Band gap and effective electron mass of crystals of three elements

Here are 6 crystals of three elements, with their band gap and effective electron mass as calculated with LDA using SIESTA. The structures themselves come from an earlier relaxation with r2SCAN+rVV10. The mean atomic mass is not a result of the calculations. It follows directly from the chemical formula.

| crystal | structure | mean atomic mass (u) | band gap (eV) | electron mass (mₑ) |
|---|---|---|---|---|
| MgSnO2 | P4/nmm | 43.8 | 1.67 | 0.6 |
| Zn3Sn5O8 | P4mm | 57.4 | 1.23 | 0.7 |
| ZrPtS4 | C2/m | 69.1 | 0.43 | 0.4 |
| Ag2WSe4 | I-42m | 102.2 | 0.97 | 1.2 |
| Si3SnO6 | R3 | 29.9 | 1.32 | 1.2 |
| PtSnS4 | C2/m | 73.7 | 0.70 | 0.4 |

Looking at band gap alone, MgSnO2 leads with 1.67 eV, and ZrPtS4 trails with 0.43 eV. Where the mean atomic mass is higher, the band gap is mostly smaller. The tendency has exceptions, among them Ag2WSe4 and ZrPtS4. Although the mean atomic mass of Ag2WSe4 is higher, at 102.2 u against 69.1 u, its band gap is larger: 0.97 eV against 0.43 eV. Among the 3 crystals that contain oxygen, the mean band gap is 1.41 eV. For all the others it is 0.70 eV.